Volume per atom and shear modulus calculated for crystals that contain barium

For each of 17 crystals that contain barium, the following table gives the volume per atom and shear modulus as calculated with MACE-MPA-0 in MACE 0.3.16.

```
crystal                    volume per atom (Å³)  shear modulus (GPa)
BaRuO3 (cubic perovskite)                  13.4                60.94
Ba2SrCa3Hg4 (Pm)                           36.0                 9.73
BaTiAl2O6 (P2_1/m)                         14.1                33.53
Ba2ZrRuO6 (C2/m)                           14.7                59.33
BaTiO3 (cubic perovskite)                  13.1               104.83
BaSrTiMnO6 (Pmmm)                          12.4                93.38
BaCaAl8 (Cmmm)                             22.4                26.55
BaGe2PbO6 (Fm-3m)                          12.3                90.48
Ba2ZnSeO6 (Fm-3m)                          13.3                41.83
BaAu4As2 (R-3m)                            22.7                 9.78
BaNbSbO6 (P312)                            16.5                35.63
BaSrScNbO6 (P4/nmm)                        14.2                85.03
BaSrAl8 (Cmmm)                             22.9                27.96
Ba2CrSi2O8 (P4bm)                          15.0                33.88
Ba2ZrNbO6 (Fm-3m)                          14.9                75.53
BaO2 (I4/mmm)                              17.4                39.15
Ba4TiRuSn2O12 (I4/mmm)                     14.0                83.03
```

- In most cases, a higher shear modulus goes together with a smaller volume per atom.
- Compared with Ba2ZnSeO6, BaSrScNbO6 has a higher shear modulus (85.03 GPa vs. 41.83 GPa) and still a larger volume per atom (14.2 Å³ vs. 13.3 Å³), contrary to the trend.
- The smallest volume per atom is found for BaGe2PbO6 (12.3 Å³), the largest volume per atom for Ba2SrCa3Hg4 (36.0 Å³).
- The crystals Ba2SrCa3Hg4 and BaAu4As2 have almost the same shear modulus, 9.73 GPa and 9.78 GPa, but clearly different values of volume per atom, 36.0 Å³ and 22.7 Å³.